Computed maximum atomic spin moment, formation energy and mean nearest-neighbour distance of crystals of space group Imm2

Using VASP with PBEsol, the maximum atomic spin moment, formation energy and mean nearest-neighbour distance were calculated for 12 crystals of space group Imm2, and the table below presents them side by side. The mean atomic mass given in the table is not a result of the calculations but follows directly from the chemical formula.

| crystal | max. spin moment of an atom (μB) | formation energy (eV/atom) | mean nearest-neighbour distance (Å) | mean atomic mass (u) |
|---|---|---|---|---|
| CoCu3 | 1.275 | 0.1355 | 2.4337 | 62 |
| FeCoPd | 2.754 | 0.0637 | 2.5139 | 74 |
| CoNi3Rh | 1.780 | 0.0373 | 2.4286 | 68 |
| FeCoNi | 2.499 | 0.0163 | 2.4420 | 58 |
| FeCoPt | 2.700 | −0.0697 | 2.5514 | 103 |
| FeNi2Pt2 | 2.863 | −0.0817 | 2.4665 | 113 |
| CrW2CN2 | 2.341 | −0.1430 | 2.0694 | 77 |
| TiTaAl8Co2 | 0.235 | −0.2275 | 2.5727 | 47 |
| LaSmNi2Rh2 | 5.377 | −0.4980 | 2.7062 | 102 |
| Al6Co2NiPtRh2 | 0.544 | −0.8110 | 2.4898 | 62 |
| SrZrFe2O6 | 2.605 | −2.2499 | 1.9843 | 39 |
| Zr2TaRuO8 | 0.771 | −2.7189 | 2.0117 | 49 |

The two ends of the table in maximum atomic spin moment are LaSmNi2Rh2, with 5.377 μB, and TiTaAl8Co2, with 0.235 μB, the former having the largest maximum atomic spin moment and the latter the smallest maximum atomic spin moment. The table suggests that the mean atomic mass follows the maximum atomic spin moment in the same direction, so that a larger maximum atomic spin moment generally goes along with a higher mean atomic mass. A counterexample is provided by SrZrFe2O6, whose maximum atomic spin moment of 2.605 μB is larger than the 0.544 μB of Al6Co2NiPtRh2, while its mean atomic mass (39 u) is nevertheless lower than the 62 u of Al6Co2NiPtRh2. Along FeCoNi 2.499 μB, FeCoPd 2.754 μB, FeCoPt 2.700 μB, where only one element changes down its group, the maximum atomic spin moment changes direction along the way rather than moving steadily.